Calculations with PET-OMat-S+D3(BJ) in UPET 0.3.1 gave the maximum shift of a host atom and outward shift of the neighbours of 10 point defects in crystals that contain selenium, which the table reports.

| crystal | crystal structure | defect | max. shift of a host atom (Å) | mean outward shift of neighbours (Å) |
|---|---|---|---|---|
| HfTiSeS3 | P3m1 | S vacancy (site 2 of 3), cell of 23 atoms | 0.05 | 0.0 |
| W2Mo2SeS7 | P3m1 | Mo vacancy (site 1 of 2), cell of 35 atoms | 0.08 | 0.0 |
| WMoSe4 | Pmma | Mo-on-W antisite, cell of 24 atoms | 0.01 | 0.0 |
| GeSnBi4Te4Se4 | – | Sn-on-Bi antisite (site 2 of 4), sheet, cell of 28 atoms | 0.14 | 0.0 |
| MoSeS | Cm | Mo vacancy (site 2 of 3), cell of 26 atoms | 0.12 | 0.0 |
| W3MoTe2Se6 | P3m1 | Se-on-Te antisite (site 1 of 2), cell of 36 atoms | 0.04 | 0.0 |
| ZnCdTeSe | R3m | Se-on-Te antisite, cell of 28 atoms | 0.13 | −0.1 |
| Al2SeS | P-6m2 | S vacancy, +1.5% biaxial strain in the (0001) plane, cell of 31 atoms | 0.15 | −0.1 |
| Mg3TeSeS | P3m1 | Te vacancy, cell of 53 atoms | 0.59 | −0.4 |
| Sn4Se7S | Pm | Sn vacancy (site 1 of 4), cell of 23 atoms | 2.20 | −0.4 |

- Of all entries, the Sn vacancy in Sn4Se7S has the largest maximum shift of a host atom (2.20 Å) and the Mo-on-W antisite in WMoSe4 the smallest maximum shift of a host atom (0.01 Å).
- The maximum shift of a host atom and the outward shift of the neighbours tend to move in opposite directions: where the maximum shift of a host atom is larger, the outward shift of the neighbours is mostly smaller.
- The tendency does not hold for the Sn-on-Bi antisite in GeSnBi4Te4Se4 compared with the Se-on-Te antisite in ZnCdTeSe. Although the maximum shift of a host atom of the Sn-on-Bi antisite in GeSnBi4Te4Se4 is larger, at 0.14 Å against 0.13 Å, its outward shift of the neighbours of 0.0 Å is larger than the −0.1 Å of the Se-on-Te antisite in ZnCdTeSe.